### Computed mean nearest-neighbour distance and minimum direct gap for crystals of space group P-3m1

We collect here the mean nearest-neighbour distance and minimum direct gap of 11 crystals of space group P-3m1. MS2 calculations in VASP provide every value.

```
crystal   mean nearest-neighbour distance (Å)  minimum direct gap (eV)
Li2HfN2                                2.0851                      2.9
Cs2PtGe2                               2.8055                      0.4
Li2SnN2                                2.0867                      2.6
SiGe                                   2.3903                      1.1
Mg2ZnN2                                2.1137                      1.0
KTlBr2                                 3.3156                      3.6
Mg3Sb2                                 2.8763                      1.4
Cs2PtSi2                               2.7696                      0.5
CaMg2Sb2                               2.9298                      1.7
Cs2PtC2                                2.2316                      1.3
Sc2InN3                                2.2628                      2.4
```

The minimum direct gap ranges from 0.4 eV for Cs2PtGe2 to 3.6 eV for KTlBr2. Knowing the mean nearest-neighbour distance of a crystal here tells little about its minimum direct gap. Replacing one element by the next in its group lowers the minimum direct gap each time: Cs2PtC2 1.3 eV, Cs2PtSi2 0.5 eV, Cs2PtGe2 0.4 eV. The 3 crystals that contain caesium have a mean minimum direct gap of 0.7 eV, the others one of 2.1 eV.